For this exercise we took 10 crystals that contain oxygen and calculated their longitudinal speed of sound and shear modulus with MACE-MPA-0, using MACE 0.3.16. The results are in the table.

| crystal | longitudinal speed of sound (km/s) | shear modulus (GPa) |
|---|---|---|
| HfGeO4 (F-43m) | 5.8 | 17.04 |
| LaZn3O4 (P-43m) | 4.7 | 17.73 |
| Mg2Zn9SnO12 (P31m) | 5.3 | 24.56 |
| MgWH2O5 (P-1) | 4.7 | 28.12 |
| SrNb2PbO6 (Fm-3m) | 6.0 | 56.56 |
| TaNbP2O10 (P4mm) | 6.2 | 59.58 |
| LaY7H8O8 (P4mm) | 6.5 | 66.71 |
| MgCo2O4 (Pmmn) | 7.1 | 67.19 |
| LaScO3 (C2/c) | 6.5 | 72.77 |
| Sr2HfTiO6 (Amm2) | 6.2 | 78.68 |

When we sorted the crystals by longitudinal speed of sound, the shear modulus mostly rose along with it: where the longitudinal speed of sound was higher, the shear modulus was usually higher too. Not all crystals followed this. Compared with MgWH2O5, HfGeO4 had a higher longitudinal speed of sound, 5.8 km/s against 4.7 km/s, and still a lower shear modulus, 17.04 GPa against 28.12 GPa. These results did not show whether each of the crystals can be made in practice, and some of them exist only on paper.